### Crystals that contain aluminium and their calculated elastic constant C13, mean nearest-neighbour distance, elastic constant C33 and longitudinal speed of sound

Below are the elastic constant C13, mean nearest-neighbour distance, elastic constant C33 and longitudinal speed of sound of 9 crystals that contain aluminium. All values were calculated at the MACE-MPA-0 level with MACE.

```
crystal     structure  C13 (GPa)  mean nearest-neighbour distance (Å)  C33 (GPa)  longitudinal speed of sound (km/s)
BaAl2PbO6      P4/mmm      96.35                                 2.09     192.38                                 5.3
AlInCu2O4        R-3m      87.14                                 1.92     379.69                                 5.8
AlInCu2O5    P6_3/mmc     131.06                                 1.97     176.81                                 5.8
CrAl5          P6_322      46.89                                 2.71     157.54                                 6.6
AlCuAg2          P3m1      65.99                                 2.64     161.16                                 4.1
AlInO3       P6_3/mmc     122.17                                 1.95     300.38                                 7.3
Sc2AlGa3P6       P31m      56.22                                 2.41     108.39                                 5.8
Al2Ga3SbP4        R3m      47.48                                 2.40     146.49                                 5.7
Ti2AlCuO6          R3     106.97                                 1.91     280.53                                 7.9
```

As a rule, though not without exceptions, a higher elastic constant C33 goes together with a smaller mean nearest-neighbour distance in this table. This does not hold for CrAl5 and Sc2AlGa3P6. Although the elastic constant C33 of CrAl5 is higher (157.54 GPa compared with 108.39 GPa), its mean nearest-neighbour distance is larger (2.71 Å compared with 2.41 Å).

AlCuAg2 and Al2Ga3SbP4 do not follow the tendency either. For AlCuAg2 the elastic constant C33 is higher (161.16 GPa, as opposed to 146.49 GPa for Al2Ga3SbP4), whereas its mean nearest-neighbour distance is larger, 2.64 Å compared with 2.40 Å. The largest mean nearest-neighbour distance in the table belongs to CrAl5 (2.71 Å), and the smallest to Ti2AlCuO6 (1.91 Å).